Table of change in volume per atom and maximum gap near the Fermi level for mercury-doped crystals that contain tellurium

This entry collects change in volume per atom and maximum gap near the Fermi level for 7 mercury-doped crystals that contain tellurium. The values come from r2SCAN+rVV10 calculations carried out in the unnamed code.

```
crystal	crystal structure	defect	change in volume (%)	max. gap near the Fermi level (eV)
Bi3SbTe5Se	Cm	Hg-doped, cell of 40 atoms	-0.277	0.6
Ga2Te5	I4/m	Hg-doped, cell of 56 atoms	-0.153	1.1
Sn2Sb2Te4S	P-3m1	Hg-doped, cell of 36 atoms	-0.783	0.5
ZnTe	P6_422	Hg-doped, cell of 24 atoms	1.705	0.8
GeSb4Te6S	P-3m1	Hg-doped, cell of 48 atoms	-1.135	0.4
GeBi2Te4	R-3m	Hg-doped, cell of 28 atoms	-1.205	0.9
ZnCu2SiTe4	I-42m	Hg-doped, cell of 32 atoms	1.311	0.4
```

No clear trend links the maximum gap near the Fermi level to the change in volume per atom among these crystals. Averaged over the 3 crystals that contain antimony, the maximum gap near the Fermi level is 0.5 eV, compared with 0.8 eV for the others.